I run PBE calculations in VASP 6.6.1 for 11 crystals that contain tellurium, and the table shows the resulting Young's modulus, elastic constant C33 and elastic constant C11. The mean atomic mass is taken from the formula, not from the calculations.

```
crystal       structure  Young's modulus (GPa)  C33 (GPa)  mean atomic mass (u)  C11 (GPa)
B2TeS2           I4_1md                  139.0        144                  42.7     160.81
TeO2             rutile                  133.2        248                  53.2     168.57
Zn4TeSeS2          P3m1                   70.3        114                  66.5      95.37
Be3HgTe2S2          R3m                   79.9        133                  68.4      99.01
Zn3Cd2Te3Se2        R3m                   48.0         83                  96.2      70.00
Pd2TeSe           P-6m2                   33.0        151                 104.9     124.56
Zn3HgTe4           P3m1                   48.0         82                 113.4      65.23
CdHgTeS           P-4m2                   36.5         52                 118.2      66.59
SnPbTeS             R3m                   24.9         40                 121.4      66.39
GaTlTe2          I4/mcm                   29.5         58                 132.3      31.04
InTlTe2          I4/mcm                   27.0         50                 143.6      28.43
```

TeO2 has the highest elastic constant C33 in the table, 248 GPa, and SnPbTeS the lowest, 40 GPa. On the whole, the elastic constant C33 rises with the elastic constant C11: where the elastic constant C11 is higher, the elastic constant C33 tends to be higher too. CdHgTeS and Zn3HgTe4 go against this: CdHgTeS has the higher elastic constant C11 (66.59 GPa against 65.23 GPa), yet its elastic constant C33 is lower, 52 GPa against 82 GPa. These calculations do not show whether all of these crystals can be made, and some of them exist only on paper.